Calculated volume per atom, maximum zone-centre phonon frequency without LO shift, elastic constant C44 and Debye temperature for crystals of space group I4_1/amd that contain oxygen

The numbers below are calculated, not measured: volume per atom, maximum zone-centre phonon frequency without LO shift, elastic constant C44 and Debye temperature for 8 crystals of space group I4_1/amd that contain oxygen, obtained with PBEsol in the unnamed plane-wave code.

| crystal | volume per atom (Å³) | max. phonon at Γ, no LO shift (cm⁻¹) | C44 (GPa) | elastic Debye temperature (K) |
|---|---|---|---|---|
| ThGeO4 | 14.253 | 803.5 | 52.28 | 381.6 |
| TaBO4 | 8.830 | 985.5 | 162.71 | 726.4 |
| TiO2 | 11.312 | 618.4 | 46.87 | 574.9 |
| ZnAu2O4 | 14.124 | 699.6 | 14.50 | 239.7 |
| TaGaO4 | 11.017 | 923.4 | 77.97 | 488.9 |
| BSbO4 | 9.101 | 956.5 | 130.40 | 721.8 |
| TaAlO4 | 10.572 | 959.9 | 88.86 | 565.8 |
| PaYO4 | 12.611 | 655.2 | 67.69 | 465.7 |

Of all the entries, ZnAu2O4 has the lowest elastic constant C44 (14.50 GPa), while TaBO4 has the highest (162.71 GPa). On the whole, elastic constant C44 and volume per atom move in opposite directions here. Where the elastic constant C44 is higher, the volume per atom is usually smaller.

Compare ThGeO4 with TiO2. Although ThGeO4 has the higher elastic constant C44, 52.28 GPa against 46.87 GPa, its volume per atom of 14.253 Å³ is larger than that of TiO2, 11.312 Å³. If you take the 3 entries that contain tantalum, their elastic constant C44 averages 109.85 GPa. For the others the average is 62.35 GPa. Take TaBO4 162.71 GPa, TaAlO4 88.86 GPa, TaGaO4 77.97 GPa. Only one element changes, moving down the periodic table, and the elastic constant C44 goes down at each step.